Below are 7 crystals of three elements. For each one, the table gives volume per atom and density. The values come from r2SCAN calculations in VASP.

| crystal | structure | volume per atom (Å³) | density (g/cm³) |
|---|---|---|---|
| Ta3NbN4 | Imm2 | 10.650 | 13.483 |
| Cs2ZrI6 | Fm-3m | 45.942 | 4.492 |
| NaAgCl2 | R-3m | 21.572 | 3.883 |
| BaPt4O8 | R-3m | 16.252 | 8.219 |
| Cr3GaO | Pm-3m | 11.084 | 7.242 |
| PtWMo2 | Amm2 | 15.496 | 15.292 |
| Ag4Br3Cl | P-43m | 29.448 | 4.981 |

There is a tendency here. A larger volume per atom mostly means a lower density. Compare Cs2ZrI6 with NaAgCl2. Cs2ZrI6 has the larger volume per atom: 45.942 Å³ against 21.572 Å³. Its density is higher, though: 4.492 g/cm³ against 3.883 g/cm³. Compare Cs2ZrI6 and NaAgCl2. The atoms of Cs2ZrI6 need more room, but they average 124.27 u, while those of NaAgCl2 average 50.44 u. Density equals mean atomic mass over volume per atom. So the heavier atoms make Cs2ZrI6 the denser crystal. The density ranges from 3.883 g/cm³ for NaAgCl2 to 15.292 g/cm³ for PtWMo2.